I ran SevenNet-0 calculations in SevenNet 0.13.0 for 11 crystals of space group P6_3/mmc and collected their density and mean nearest-neighbour distance in the table below. Mean atomic mass is fixed by the formula, so it is not a result of these calculations.

```
crystal   density (g/cm³)  mean nearest-neighbour distance (Å)  mean atomic mass (u)
Ti2AlN                4.3                                 2.27                    34
Ta3AlC2              12.3                                 2.31                    99
Zr2CS                 6.0                                 2.43                    57
Hf2InC               11.2                                 2.50                   121
NbMn2                 8.5                                 2.51                    68
Ni3Sn                 9.5                                 2.56                    74
TiGe                  4.5                                 2.57                    60
V2Cu3Sb4              7.6                                 2.63                    87
CsCuCl3               3.6                                 2.69                    61
TaRu3                13.5                                 2.73                   121
Li2MgPb               4.5                                 2.85                    61
```

The mean nearest-neighbour distance ranges from 2.27 Å for Ti2AlN to 2.85 Å for Li2MgPb. I see no clear relation between mean nearest-neighbour distance and mean atomic mass in this table. Hf2InC and NbMn2 differ little in mean nearest-neighbour distance (2.50 Å versus 2.51 Å) and clearly in mean atomic mass (121 u versus 68 u).